The following table gives the elastic constant C11 and Young's modulus of 8 crystals of space group P4/mmm that contain cobalt. Every value in it was calculated with MEAM in LAMMPS.

```
crystal     C11 (GPa)  Young's modulus (GPa)
CoNi            342.4                 251.35
Fe4Co3Ni        235.0                 188.34
CrFe2CoNi8      266.2                 219.90
FeCo2Ni         298.6                 235.89
Mn4FeCo3        181.8                 112.70
Fe8Co7Ni        244.7                 204.43
Al3Co           203.7                 130.25
MnFeCoNi5       241.4                 198.45
```

In this table the order by Young's modulus and the order by elastic constant C11 agree completely. The Young's modulus ranges from 112.70 GPa for Mn4FeCo3 up to 251.35 GPa for CoNi.